**Effective electron mass, mean nearest-neighbour distance and minimum direct gap of crystals of space group R3m**

Here we look at 10 crystals of space group R3m. The table shows their effective electron mass, mean nearest-neighbour distance and minimum direct gap. We calculated these values with PBE, using VASP 6.6.1.

| crystal | electron mass (mₑ) | mean nearest-neighbour distance (Å) | minimum direct gap (eV) |
|---|---|---|---|
| Cd5SeS4 | 0.1 | 2.58 | 0.7 |
| Zn3Cd2Se2S3 | 0.1 | 2.44 | 0.7 |
| Zr2Co2SbP | 2.2 | 2.46 | 1.0 |
| Cs4PbTeC | 1.6 | 3.26 | 1.1 |
| LiBiTe2 | 0.4 | 2.87 | 1.2 |
| Sc4In3N7 | 0.5 | 2.29 | 1.4 |
| MgZnSe2 | 0.1 | 2.51 | 1.5 |
| Al8AsP7 | 0.3 | 2.39 | 2.3 |
| ZrTiSn2O6 | 1.4 | 2.02 | 2.3 |
| CsLiICl | 0.4 | 3.10 | 3.7 |

Let us start with the mean nearest-neighbour distance. Cs4PbTeC has the largest mean nearest-neighbour distance in the table, at 3.26 Å. ZrTiSn2O6 has the smallest, at 2.02 Å. We looked for a connection between the minimum direct gap and the mean nearest-neighbour distance. In this table, none is clearly visible.